### Results for point defects in crystals that contain nitrogen: gap between filled and empty levels and maximum atomic spin moment

The values below are gap between filled and empty levels and maximum atomic spin moment of 8 point defects in crystals that contain nitrogen, computed with PBEsol as implemented in VASP.

| crystal | crystal structure | defect | gap between filled and empty levels (eV) | max. spin moment of an atom (μB) |
|---|---|---|---|---|
| ScAl2InN4 | I-4 | 25% Cd, −1% biaxial strain in the (001) plane | 0.0 | 0.15 |
| LiH2N | I-4 | S-doped, cell of 32 atoms | 0.6 | 0.23 |
| Nb2Ag2N3F3 | C2 | 25% Co | 0.3 | 1.85 |
| Si3Ge3N8 | C2 | Ga-doped, cell of 28 atoms | 0.0 | 0.07 |
| AlN | zinc blende | N interstitial, cell of 55 atoms | 0.7 | 0.43 |
| Si5SnN8 | Pm | Se-doped, cell of 28 atoms | 0.0 | 0.27 |
| ScInN2 | P3m1 | In vacancy, cell of 35 atoms | 0.1 | 0.43 |
| ScN | zinc blende | 3.7% Mg | 0.0 | 0.06 |

Most crystals with a larger gap between filled and empty levels also show a larger maximum atomic spin moment, although the pattern is not strict. Compare S-doped LiH2N and the In vacancy in ScInN2: the gap between filled and empty levels is 0.6 eV for S-doped LiH2N and 0.1 eV for the In vacancy in ScInN2, yet the maximum atomic spin moment of S-doped LiH2N, 0.23 μB, is smaller than that of the In vacancy in ScInN2, 0.43 μB.